Mean nearest-neighbour distance and density of crystals of four elements, calculated values

Using UPET 0.3.1 at the PET-MAD-S 1.6+D3(BJ) level, I obtained the mean nearest-neighbour distance and density of 7 crystals of four elements, as listed below. Unlike the other columns, the mean atomic mass comes from the formula and not from any calculation.

| crystal | mean atomic mass (u) | mean nearest-neighbour distance (Å) | density (g/cm³) |
|---|---|---|---|
| AlInB2P4 (Amm2) | 35.9 | 2.1336 | 3.60 |
| AlBSbAs (R3m) | 58.6 | 2.2220 | 4.77 |
| YSc3In2N6 (Pmm2) | 44.8 | 2.2645 | 6.10 |
| In2BrClO2 (Pmm2) | 62.8 | 2.2870 | 5.16 |
| Al2GaInS6 (R3) | 43.1 | 2.3963 | 3.90 |
| Ta3NbAs3P (C2) | 111.4 | 2.5593 | 11.08 |
| LiYPCl (R3m) | 40.6 | 2.6621 | 3.10 |

Among these crystals, the density of Ta3NbAs3P is highest, at 11.08 g/cm³, while that of LiYPCl is lowest, at 3.10 g/cm³. Crystals with a higher mean atomic mass mostly have a higher density as well. Not every pair follows this. For AlBSbAs the mean atomic mass is 58.6 u and for YSc3In2N6 it is 44.8 u, so AlBSbAs has the higher mean atomic mass, yet the density of AlBSbAs, 4.77 g/cm³, is lower than that of YSc3In2N6, 6.10 g/cm³. Density is mean atomic mass over volume per atom. The mean mass is higher for AlBSbAs, but its volume per atom of 20.4 Å³ exceeds the 12.2 Å³ of YSc3In2N6 by enough to make AlBSbAs less dense. I average the density separately: 4.09 g/cm³ for the 3 crystals that contain aluminium, and 6.36 g/cm³ for the rest.